Crystals of three elements: transverse speed of sound, formation energy and bulk modulus

Here we look at 8 crystals of three elements. For each one, PET-OMat-S calculations in UPET gave the transverse speed of sound, formation energy and bulk modulus shown in the table.

| crystal | structure | transverse speed of sound (km/s) | formation energy (eV/atom) | bulk modulus (GPa) |
|---|---|---|---|---|
| MnGa2Ir | P4/mmm | 2.11 | −0.2309 | 130 |
| Cu3Ag3Sn2 | P2_1/m | 1.55 | 0.0225 | 84 |
| Hf5Ti3C4 | P3m1 | 2.66 | −0.6210 | 136 |
| AlGa2N3 | P3m1 | 4.72 | −0.8286 | 175 |
| Pt4GeSe5 | R-3m | 1.64 | −0.0451 | 107 |
| Na5Sr2Bi3 | I4/mmm | 1.53 | −0.4914 | 17 |
| Al3CuAg | P3m1 | 2.02 | −0.0581 | 88 |
| V2FeRu | P4/mmm | 3.06 | −0.1878 | 216 |

The highest bulk modulus in the table belongs to V2FeRu (216 GPa), the lowest to Na5Sr2Bi3 (17 GPa). Where the bulk modulus is higher, the transverse speed of sound is usually higher too. Not every pair follows this. For Pt4GeSe5 and Al3CuAg the bulk modulus is 107 GPa and 88 GPa, and the transverse speed of sound is 1.64 km/s and 2.02 km/s, so Pt4GeSe5 has the higher bulk modulus but the lower transverse speed of sound.